# Calculated elastic constant C13 and volume per atom of crystals that contain indium

Below are calculated elastic constant C13 and volume per atom for 7 crystals that contain indium. The method throughout is MACE-MPA-0, and the code is MACE. We list the mean atomic mass for reference only, since it comes from the formula and not from the calculations.

```
crystal,structure,mean atomic mass (u),C13 (GPa),volume per atom (Å³)
In2CdS4,I-4,67.18,25.9,26.97
Al2In3As3P2,R3m,68.51,38.2,25.79
HfIn2CdO6,P-6m2,61.65,49.8,14.49
In3Pd8Bi,P-6m2,117.07,64.0,17.75
InB3P4,P-4m2,33.89,88.0,14.39
InBN2,R3m,38.41,90.8,10.66
Sc2AlInN4,P3m1,35.97,107.8,13.85
```

Crystals with a higher elastic constant C13 tend to have a smaller volume per atom, though this is a tendency and not a strict rule. For In3Pd8Bi and HfIn2CdO6 the rule breaks down. The elastic constant C13 is 64.0 GPa for In3Pd8Bi and 49.8 GPa for HfIn2CdO6, while the volume per atom is 17.75 Å³ for In3Pd8Bi and 14.49 Å³ for HfIn2CdO6, so the volume per atom of In3Pd8Bi is larger.